Results for crystals that contain iron: volume per atom and net spin moment per atom outside the frozen 4f shells

Calculations with PBE in VASP gave the volume per atom and net spin moment per atom outside the frozen 4f shells listed here for 15 crystals that contain iron.

```
crystal	structure	volume per atom (Å³)	net moment per atom, without frozen 4f (μB)
Sm4CdFe	F-43m	26.7	0.03
Er12In3Fe2	I4/mmm	26.5	0.03
DyHoFeSn2	C2/m	23.8	0.00
Dy2CdFe2Sn3	Cmcm	22.3	0.51
Er2Fe2GeS7	P-42_1m	21.7	0.00
Pr2Fe3CoSi4	P4mm	15.8	0.16
HoAl2Fe2Ge	P6/mmm	15.8	0.38
DyCd3Fe8	R3m	15.0	1.53
DyGa4Fe6Au2	Immm	14.9	0.95
Ho6Mn8Fe15	Fm-3m	14.6	1.39
Nd2Fe3Ni9As7	P-6	14.2	0.32
DyGa6Fe6	Immm	14.2	0.84
Li2TbFe9	R-3m	13.6	1.47
DyFe8NiSi2	I4_1/amd	12.8	1.32
SmTiFe11C	Imm2	12.7	1.56
```

As a tendency, crystals with a larger volume per atom showed a smaller net spin moment per atom outside the frozen 4f shells. This did not hold for DyCd3Fe8 and Nd2Fe3Ni9As7. DyCd3Fe8 had a larger volume per atom (15.0 Å³, against 14.2 Å³ for Nd2Fe3Ni9As7), and yet its net spin moment per atom outside the frozen 4f shells was larger: 1.53 μB against 0.32 μB. Across the table, the 3 crystals that contain cadmium had a mean volume per atom of 21.3 Å³, and the others one of 16.7 Å³.